## The electron affinity and minimum direct gap of films that contain aluminium

The electron affinity and minimum direct gap of 15 films that contain aluminium are shown below. They were computed with VASP at the LAK level. The geometries come from an earlier relaxation with PBE.

\begin{tabular}{lrrrr}
\hline
crystal & crystal structure & film & electron affinity (eV) & minimum direct gap (eV) \\
\hline
AlBAs2(11-20) & – & 9 Å, As at the surface & 4.354 & 1.211 \\
AlAs(110) & zinc blende & 22.3 Å & 4.085 & 2.129 \\
ScAl2InN4(11-20) & R-3m & 6.2 Å & 4.315 & 0.429 \\
Sc3Al2N5(001) & – & 11 Å, Al at the surface & 4.671 & 0.916 \\
AlP(10-10) & wurtzite & 16.8 Å & 3.624 & 2.647 \\
AlGa2As3(100) & I-4m2 & 10.2 Å & 4.024 & 1.724 \\
Al2Ga2InAs5(010) & Cm & 8.2 Å & 3.830 & 1.614 \\
Al2InSbP2(010) & – & 12 Å, Sb at the surface & 3.897 & 1.330 \\
InAlN2(100) & Pna2\_1 & 14.4 Å & 4.060 & 1.554 \\
Al3Ga2As5(11-20) & R3m & 8.1 Å & 3.916 & 1.968 \\
Al2GaSb2As(11-20) & P3m1 & 6.4 Å & 4.663 & 0.573 \\
LiAlO2(001) & P4\_12\_12 & 4.7 Å & 2.418 & 4.002 \\
AlPO4(001) & P2\_1 & 13.5 Å & 3.305 & 4.968 \\
Al2AsP(11-20) & P3m1 & 5.9 Å & 4.321 & 1.823 \\
Al2BiAs(11-20) & P3m1 & 6.4 Å & 4.282 & 0.763 \\
\hline
\end{tabular}

Sc3Al2N5(001) has the largest electron affinity in the table (4.671 eV). The smallest belongs to LiAlO2(001) (2.418 eV). The table shows a tendency. The larger the electron affinity, the smaller the minimum direct gap, in most cases. AlAs(110) goes against this tendency when set beside Al2Ga2InAs5(010). Its electron affinity is larger (4.085 eV against 3.830 eV). Its minimum direct gap is larger (2.129 eV against 1.614 eV).